# Table of volume per atom, maximum atomic spin moment and formation energy for crystals that contain indium

This table summarises the volume per atom, maximum atomic spin moment and formation energy of 15 crystals that contain indium. Each value comes from a PBE+U calculation run in VASP 6.6.1.

<table>
<tr><th>crystal</th><th>volume per atom (Å³)</th><th>max. spin moment of an atom (μB)</th><th>formation energy (eV/atom)</th></tr>
<tr><td>Mn2In3FeO9 (Cmc2_1)</td><td>12.2</td><td>4.20</td><td>-1.95</td></tr>
<tr><td>Gd7In6Ni5Ge3 (P-6)</td><td>21.5</td><td>6.94</td><td>-0.60</td></tr>
<tr><td>MnIn3F6 (P4/mnc)</td><td>17.4</td><td>4.60</td><td>-2.31</td></tr>
<tr><td>Eu2InAu2 (P4/mbm)</td><td>27.7</td><td>6.75</td><td>-0.69</td></tr>
<tr><td>EuIn8Ag4 (Fmmm)</td><td>23.8</td><td>6.75</td><td>-0.14</td></tr>
<tr><td>EuMgIn3Pd (P2_1/m)</td><td>24.8</td><td>6.74</td><td>-0.44</td></tr>
<tr><td>EuIn4Ni (P2_1/m)</td><td>23.7</td><td>6.73</td><td>-0.33</td></tr>
<tr><td>Mn4Al2In3O14 (P321)</td><td>11.8</td><td>3.87</td><td>-2.09</td></tr>
<tr><td>Ca3Mn2InO8 (Pmm2)</td><td>12.4</td><td>3.50</td><td>-2.52</td></tr>
<tr><td>Gd3In5Ir6 (Immm)</td><td>20.9</td><td>6.92</td><td>-0.42</td></tr>
<tr><td>Ca2MnInO5 (Ima2)</td><td>13.5</td><td>3.90</td><td>-2.57</td></tr>
<tr><td>EuMnIn4 (Pmma)</td><td>25.0</td><td>6.77</td><td>-0.14</td></tr>
<tr><td>V2In2Tl2O7 (P-3m1)</td><td>19.0</td><td>0.00</td><td>-1.84</td></tr>
<tr><td>Gd3InAu2Pt (Pnma)</td><td>23.9</td><td>6.97</td><td>-0.87</td></tr>
<tr><td>MnInF4 (I4/mcm)</td><td>16.2</td><td>3.87</td><td>-2.49</td></tr>
</table>

The formation energy and the volume per atom broadly move together: crystals with a higher formation energy mostly show a larger volume per atom. Compare EuIn8Ag4 with Eu2InAu2: the former has the higher formation energy, at -0.14 eV/atom against -0.69 eV/atom, but its volume per atom of 23.8 Å³ is smaller than the 27.7 Å³ of Eu2InAu2. The mean formation energy is -0.35 eV/atom among the 5 crystals that contain europium and -1.77 eV/atom among the rest.